Longitudinal speed of sound and shear modulus of crystals of space group Fd-3m

The table below lists the longitudinal speed of sound and shear modulus of 15 crystals of space group Fd-3m, calculated with PBE in VASP 6.6.1.

```
crystal   longitudinal speed of sound (km/s)  shear modulus (GPa)
CsAlS2                                   4.4                12.77
TiO2                                     8.0                17.23
SnSe2                                    3.2                18.80
SnS2                                     4.1                24.89
AgSbO3                                   5.7                62.48
V2Pb2O7                                  5.8                72.82
Ta2Zn2O7                                 5.7                73.03
CsSe2O6                                  6.5                82.08
AgPO3                                    7.1                83.61
Ba2Ta2O7                                 6.0                88.03
Sn3N4                                    6.3                93.63
Sc2Ti2O7                                 8.8                94.36
Sr2Ta2O7                                 6.4                96.50
Ge3N4                                    8.2               158.08
Si3N4                                   12.6               248.64
```

The highest shear modulus in the table belongs to Si3N4 (248.64 GPa), whereas the lowest shear modulus is found for CsAlS2 (12.77 GPa). The longitudinal speed of sound and the shear modulus show a broad tendency to go together. Crystals with a higher longitudinal speed of sound mostly also have a higher shear modulus.

A counterexample is provided by TiO2 and Ta2Zn2O7. The former has the higher longitudinal speed of sound, 8.0 km/s as opposed to 5.7 km/s, but the lower shear modulus, 17.23 GPa as opposed to 73.03 GPa. Along the series Si3N4 248.64 GPa, Ge3N4 158.08 GPa, Sn3N4 93.63 GPa, in which a single element is replaced by the next one down its group, the shear modulus falls at each step. For the rest of the table the mean shear modulus is 60.55 GPa, whereas for the 3 crystals that contain nitrogen it is 166.78 GPa.